## Table of band gap, volume per atom and effective hole mass for crystals of space group Cmc2_1

For 11 crystals of space group Cmc2_1, the table gives the band gap, volume per atom and effective hole mass as calculated with PBEsol in GPAW 26.7.0. The column of mean atomic mass follows from the chemical formula and was not calculated.

```
crystal,band gap (eV),mean atomic mass (u),volume per atom (Å³),hole mass (mₑ)
Cs2Se3,0.674,100.55,35.8,1.562
Rb2Se3,0.633,81.57,32.0,1.294
Mg2HgSe2S,1.533,73.20,25.8,0.421
Na2Se3,0.489,56.58,23.7,0.508
GeSb2O5,2.192,49.52,14.1,2.274
Al3As2P,1.696,43.63,22.1,0.335
Al2InN3,2.243,35.13,11.9,0.559
K2S3,1.203,34.88,25.9,2.148
YAl2N3,2.213,30.82,12.4,1.280
Na2S3,1.101,28.43,20.6,1.352
NaLiS3,0.897,25.22,19.6,1.314
```

A larger band gap is, for the most part, accompanied by a smaller volume per atom. The tendency does not hold for Mg2HgSe2S and NaLiS3. Although Mg2HgSe2S has a larger band gap (1.533 eV, compared with 0.897 eV), its volume per atom is larger: 25.8 Å³ against 19.6 Å³.

Calculations with PBEsol generally yield band gaps smaller than the measured ones.